We have now completed LDA calculations in CP2K for 16 single layers, and the table below gives the resulting density of states near the Fermi level and net spin moment per atom for each of them. Structural relaxation had already been carried out with PBE+D3(BJ) before these values were calculated.

```
crystal    DOS within 0.2 eV of the Fermi level (states/eV per atom)  net moment per atom (μB)
CoSO                                                           1.314                      0.00
VBrO                                                           0.833                      0.67
TiBr3                                                          0.752                      0.25
CoO2                                                           0.702                      0.33
VS2                                                            0.635                      0.24
ZrVAs2Cl2                                                      0.613                      0.15
Fe2AsI                                                         0.590                      1.36
Mg3CuCl8                                                       0.563                      0.02
Fe2PBr                                                         0.554                      1.32
V2AsPS6                                                        0.548                      0.40
Mn4TeSe3                                                       0.515                      0.73
VSnSe2S2                                                       0.458                      0.13
Ni2PBr2Cl                                                      0.437                      0.18
VSn2S6                                                         0.435                      0.11
MnGa2S4                                                        0.281                      0.62
MnInBiTe4                                                      0.260                      0.70
```

No consistent trend links the net spin moment per atom to the density of states near the Fermi level across these crystals. If we group together the 3 crystals that contain chlorine, their mean net spin moment per atom comes to 0.12 μB, while the other crystals average 0.53 μB. Although the density of states near the Fermi level of Mg3CuCl8 (0.563 states/eV per atom) is very close to that of Fe2PBr (0.554 states/eV per atom), the two differ clearly in net spin moment per atom, with 0.02 μB against 1.32 μB. Of all the entries, Fe2AsI shows the largest net spin moment per atom, namely 1.36 μB, and CoSO the smallest, namely 0.00 μB.